Calculations with PBEsol, run in GPAW 26.7.0, gave the mean nearest-neighbour distance, effective hole mass and density of 15 crystals that contain silicon, which are listed in the table.

| crystal | structure | mean nearest-neighbour distance (Å) | hole mass (mₑ) | density (g/cm³) |
|---|---|---|---|---|
| Si7Ge3 | R3m | 2.374 | 0.2 | 3.292 |
| Si2Ge | P-3m1 | 2.380 | 0.2 | 3.396 |
| CuAgHgSiS4 | I-4 | 2.265 | 0.3 | 5.408 |
| Si3SnC4 | Amm2 | 1.917 | 0.5 | 4.464 |
| Si7GeC8 | F-43m | 1.894 | 0.5 | 3.576 |
| ZnHgSiS4 | I-4 | 2.234 | 0.7 | 4.721 |
| Zr5SiN8 | F-43m | 2.007 | 0.7 | 5.674 |
| Ti4PdPt3Si2Sn2 | Cmm2 | 2.570 | 0.8 | 9.076 |
| Hf2SiPbO8 | I-4m2 | 1.881 | 1.5 | 8.105 |
| SiGe2CN4O2 | P1 | 1.585 | 1.6 | 4.090 |
| ZnSiO3 | Ibam | 1.697 | 1.6 | 3.320 |
| HfSi2PbO8 | Imm2 | 1.820 | 1.7 | 7.463 |
| ZrHfSi2O8 | I-4m2 | 1.720 | 2.3 | 5.767 |
| Y2Si2O7 | C2/m | 1.752 | 2.6 | 4.023 |
| SnSiO4 | P6_3 | 1.680 | 3.0 | 3.040 |

The effective hole mass and the mean nearest-neighbour distance mostly ran in opposite directions: crystals with a larger effective hole mass generally showed a smaller mean nearest-neighbour distance. The tendency did not hold for Ti4PdPt3Si2Sn2 and Si3SnC4. Although the effective hole mass of Ti4PdPt3Si2Sn2 was larger (0.8 mₑ, compared with 0.5 mₑ), its mean nearest-neighbour distance came out larger (2.570 Å, compared with 1.917 Å). The 7 crystals that contain oxygen had a mean effective hole mass of 2.0 mₑ, against 0.5 mₑ for the remaining crystals.